In the table, 11 crystals that contain platinum are listed together with their maximum atomic spin moments, obtained from WC calculations performed in FLEUR. All structures were relaxed beforehand with PBEsol, and these geometries were kept for the present calculations. No calculation is involved in the mean atomic mass, which is determined by the formula.

| crystal | mean atomic mass (u) | max. spin moment of an atom (μB) |
|---|---|---|
| CoNiPtRu3 (P4mm) | 103 | 0.91 |
| Fe9Ni2Pt (P4/mmm) | 68 | 2.68 |
| Co3Ni3CuPt (P-4m2) | 76 | 1.78 |
| Co7Pd6Pt (P4/mmm) | 89 | 1.91 |
| MnCo6Pt (Fm-3m) | 75 | 2.65 |
| Fe2Pt (R32) | 102 | 2.74 |
| GdYPt2Pb2 (R3m) | 175 | 7.02 |
| CoNi2Pt3 (P2/m) | 127 | 1.92 |
| Co6NiPt (P-6m2) | 76 | 1.73 |
| Fe2PtRu (P4/mmm) | 102 | 2.51 |
| FeNi6Pt (P4/mmm) | 75 | 2.79 |

The smallest maximum atomic spin moment was calculated for CoNiPtRu3, 0.91 μB, whereas GdYPt2Pb2 reaches the largest maximum atomic spin moment in the set, 7.02 μB. No tendency linking the maximum atomic spin moment to the mean atomic mass could be identified from these data. Averaged over the 6 crystals that contain cobalt, the maximum atomic spin moment is 1.82 μB. For the remaining crystals the mean is 3.55 μB.